For 7 crystals that contain nickel, degree of spin polarisation near the Fermi level, maximum atomic spin moment and density of states near the Fermi level were computed using v2-sregTM in VASP, and the results are collected below. All calculations start from structures relaxed with r2SCAN. Mean atomic mass follows from the chemical formula alone and is given for comparison.

\begin{tabular}{lrrrr}
\hline
crystal & degree of spin polarisation (\%) & mean atomic mass (u) & max. spin moment of an atom (μB) & DOS within 0.2 eV of the Fermi level (states/eV per atom) \\
\hline
Mn4Al5Ni (P4/mmm) & 27.6 & 41.3 & 2.472 & 0.5 \\
Fe7Ni2 (P-31m) & 64.5 & 56.5 & 2.699 & 0.8 \\
Co7Ni2 (P-31m) & 70.6 & 58.9 & 1.833 & 1.0 \\
Mn4Ga5Ni (P4/mmm) & 20.4 & 62.7 & 2.670 & 0.5 \\
Mn4In5Ni (P4/mmm) & 44.4 & 85.3 & 3.502 & 0.7 \\
Ni2Rh7 (P-31m) & 6.6 & 93.1 & 0.687 & 1.5 \\
NiPt (P4/mmm) & 54.9 & 126.9 & 0.798 & 1.1 \\
\hline
\end{tabular}

Splitting the table, the 3 crystals that contain manganese give a mean density of states near the Fermi level of 0.6 states/eV per atom, and the remaining ones 1.1 states/eV per atom. A larger maximum atomic spin moment tends to come with a lower density of states near the Fermi level in this set. Not every pair fits. Fe7Ni2 has 2.699 μB for the maximum atomic spin moment and Mn4Al5Ni has 2.472 μB, but the density of states near the Fermi level of Fe7Ni2 (0.8 states/eV per atom) is higher than that of Mn4Al5Ni (0.5 states/eV per atom).